Listed in this table are 11 crystals of space group P3m1, together with their Young's modulus, transverse speed of sound, elastic constant C12 and volume per atom. All values were calculated with PBE using VASP.

| crystal | Young's modulus (GPa) | transverse speed of sound (km/s) | C12 (GPa) | volume per atom (Å³) |
|---|---|---|---|---|
| In3NiAg | 70.7 | 1.81 | 56 | 20.744 |
| Zn2CdTe3 | 47.6 | 1.83 | 26 | 31.742 |
| HgSiSbN | 63.3 | 1.88 | 41 | 22.269 |
| BeCd2TeSe2 | 50.8 | 1.91 | 32 | 27.363 |
| Mg4Te2SeS | 37.2 | 2.06 | 32 | 29.430 |
| Mg2Cd2TeS3 | 44.1 | 2.06 | 38 | 26.781 |
| HgSiAsN | 89.0 | 2.24 | 47 | 19.355 |
| LuYO3 | 111.4 | 2.28 | 144 | 13.223 |
| HgSiPN | 109.6 | 2.58 | 51 | 17.748 |
| Ga2InSbP2 | 83.2 | 2.65 | 35 | 25.663 |
| ScAlInN3 | 289.0 | 4.47 | 128 | 11.010 |

Crystals with a higher transverse speed of sound tend, on the whole, to have a higher Young's modulus as well. An exception is found in Mg4Te2SeS and In3NiAg. The transverse speed of sound of Mg4Te2SeS is higher (2.06 km/s against 1.81 km/s), but its Young's modulus, at 37.2 GPa, is lower than that of In3NiAg, at 70.7 GPa. In the series HgSiPN 2.58 km/s, HgSiAsN 2.24 km/s, HgSiSbN 1.88 km/s, only one element changes, descending one group of the periodic table, and the transverse speed of sound decreases at each step.

PBE usually gives volumes slightly larger than measured ones, and hence densities that are slightly too low. Whether each of these crystals can actually be prepared is not established by such calculations. Some are known only as theoretical structures.